### Elastic constant C12, elastic constant C11, elastic constant C44 and formation energy of crystals that contain magnesium

For 6 crystals that contain magnesium, the elastic constant C12, elastic constant C11, elastic constant C44 and formation energy were calculated with PET-MAD-S 1.6 using UPET, and the results are given below.

```
crystal                    C12 (GPa)  C11 (GPa)  C44 (GPa)  formation energy (eV/atom)
MgBeSe2 (R-3m)                 73.85        106         39                     -0.8507
MgAgF3 (cubic perovskite)      51.59        166         36                     -2.7790
MgZnSnSe4 (I-4)                19.70         44         27                     -0.8222
MgCd2HgSe4 (I-42m)             41.43         59         22                     -0.8076
MgTe (wurtzite)                27.36         54         12                     -1.0829
K2Mg3Ga3 (R3m)                 22.91         32          8                      0.1361
```

K2Mg3Ga3 had the highest formation energy in the table (0.1361 eV/atom), and MgAgF3 had the lowest formation energy (-2.7790 eV/atom). A higher elastic constant C11 generally went together with a lower formation energy. One exception was MgBeSe2: its elastic constant C11 was higher than that of MgTe (106 GPa against 54 GPa), yet its formation energy was higher (-0.8507 eV/atom against -1.0829 eV/atom).